**Calculated substitution energy and maximum gap near the Fermi level of point defects in crystals that contain aluminium**

For 15 point defects in crystals that contain aluminium, the substitution energy and maximum gap near the Fermi level below were computed with r2SCAN using GPAW.

| crystal | crystal structure | defect | substitution energy (eV) | max. gap near the Fermi level (eV) |
|---|---|---|---|---|
| Al2InN3 | P3m1 | Cd-doped, cell of 36 atoms | 5.2 | 0.9 |
| AlIn3N4 | P-43m | Cd-doped, cell of 32 atoms | 5.1 | 0.5 |
| Al4C3 | R-3m | As-doped, cell of 63 atoms | 3.1 | 1.6 |
| Al6AsP5 | Cm | Ge-doped, cell of 36 atoms | 2.8 | 1.5 |
| AlAs | zinc blende | Ge-doped, cell of 54 atoms | 2.3 | 1.6 |
| Al2Ru | Fddd | Mn-doped, cell of 48 atoms | 2.2 | 0.2 |
| GaAlAs2 | P3m1 | Be-doped, cell of 48 atoms | 1.3 | 1.4 |
| AlInAsP | P3m1 | Zn-doped, cell of 36 atoms | 1.3 | 1.3 |
| Al2GaSb3 | I-4m2 | Ge-doped, cell of 30 atoms | 1.1 | 1.0 |
| AlCuSe2 | I-42d | Te-doped, cell of 32 atoms | 0.8 | 1.5 |
| AlGa3Sb4 | P3m1 | Ge-doped, cell of 32 atoms | 0.7 | 0.5 |
| AlGaBAs3 | P3m1 | Zn-doped, cell of 54 atoms | 0.7 | 0.5 |
| AlAgO2 | P6_3/mmc | Pb-doped, cell of 32 atoms | 0.5 | 0.7 |
| AlCdAsSe | R3m | Ga-doped, cell of 28 atoms | 0.5 | 1.5 |
| AlIn2As3 | I-4m2 | P-doped, cell of 30 atoms | 0.0 | 0.8 |

Here maximum gap near the Fermi level and substitution energy vary without a clear connection. The 4 crystals that contain indium average 2.9 eV in substitution energy, the others 1.5 eV. Defects are neutral, and the pure elements serve as the source and sink of atoms.